## Formation energy, volume per atom and density across crystals that contain nitrogen

For 9 crystals that contain nitrogen, we calculated the formation energy, volume per atom and density. The calculations used PBEsol and were carried out in VASP 6.6.1. Unlike the other columns, the mean atomic mass is not a calculated value. It is read off the formula.

| crystal | structure | formation energy (eV/atom) | volume per atom (Å³) | mean atomic mass (u) | density (g/cm³) |
|---|---|---|---|---|---|
| Y2GaInN4 | P4/mmm | -0.81 | 13.0 | 52 | 6.676 |
| Ta4SeS3N4 | I4mm | -0.96 | 12.9 | 80 | 10.268 |
| Y3Sc4N7 | Cm | -1.94 | 12.6 | 39 | 5.140 |
| Y4Sc3AlN8 | P2/m | -1.78 | 12.4 | 39 | 5.268 |
| AlGa9In2N12 | P31m | -0.57 | 11.9 | 44 | 6.113 |
| Zr3NbMo2N6 | Cm | -1.21 | 11.2 | 54 | 7.942 |
| HfTi2CN2 | C2/m | -1.64 | 10.3 | 52 | 8.450 |
| TaVN2 | P321 | -1.27 | 10.3 | 65 | 10.518 |
| Mn6NiIrN2 | P4/mmm | -0.24 | 10.1 | 61 | 10.040 |

The density spans a range from 5.140 g/cm³ for Y3Sc4N7 to 10.518 g/cm³ for TaVN2. The mean atomic mass and the density mostly move together. A higher mean atomic mass usually comes with a higher density. Compare Ta4SeS3N4 with TaVN2. The mean atomic mass is 80 u for Ta4SeS3N4 and 65 u for TaVN2. The density is 10.268 g/cm³ for Ta4SeS3N4 and 10.518 g/cm³ for TaVN2. So Ta4SeS3N4 has the higher mean atomic mass but the lower density. The rule behind density is simple. Take the average mass of an atom, in u. Divide it by the volume each atom occupies, in Å³. Multiply by 1.6605, and the answer is in g/cm³.